This table contains maximum zone-centre phonon frequency without LO shift and volume per atom of 12 crystals of space group P-3m1. The values come from PET-OMat-S+D3(BJ) calculations run in UPET. The column for mean atomic mass is computed from the formula alone.

| crystal | mean atomic mass (u) | max. phonon at Γ, no LO shift (cm⁻¹) | volume per atom (Å³) |
|---|---|---|---|
| Cd2Sb2Te5 | 122.93 | 163.0 | 29.5 |
| GaInTe2 | 109.94 | 239.6 | 32.5 |
| MgB2I8 | 96.47 | 531.9 | 38.7 |
| Hf2P2S | 90.20 | 333.5 | 17.5 |
| In2Se2S | 83.93 | 220.5 | 24.4 |
| Gd2SO2 | 75.71 | 430.2 | 16.9 |
| ZrHf3S8 | 73.60 | 333.3 | 21.6 |
| MgB2Br8 | 62.29 | 629.9 | 30.1 |
| GaInS2 | 62.17 | 321.9 | 23.9 |
| Zr2SN2 | 48.50 | 589.7 | 14.3 |
| RbK3Cr2O8 | 31.05 | 946.7 | 18.8 |
| MgB2Cl8 | 29.96 | 756.2 | 24.5 |

The highest maximum zone-centre phonon frequency without LO shift in the table belongs to RbK3Cr2O8 (946.7 cm⁻¹), the lowest to Cd2Sb2Te5 (163.0 cm⁻¹). Crystals with a higher maximum zone-centre phonon frequency without LO shift tend to have a lower mean atomic mass.

The tendency does not hold for MgB2I8 compared with GaInS2. With maximum zone-centre phonon frequency without LO shift values of 531.9 cm⁻¹ and 321.9 cm⁻¹, their mean atomic masses are 96.47 u and 62.17 u, so the mean atomic mass of MgB2I8 is higher. Separating the 3 crystals that contain indium from the others gives mean maximum zone-centre phonon frequencies without LO shift of 260.7 cm⁻¹ and 523.8 cm⁻¹, respectively. Going down the group in MgB2Cl8 756.2 cm⁻¹, MgB2Br8 629.9 cm⁻¹, MgB2I8 531.9 cm⁻¹, the maximum zone-centre phonon frequency without LO shift becomes smaller each time.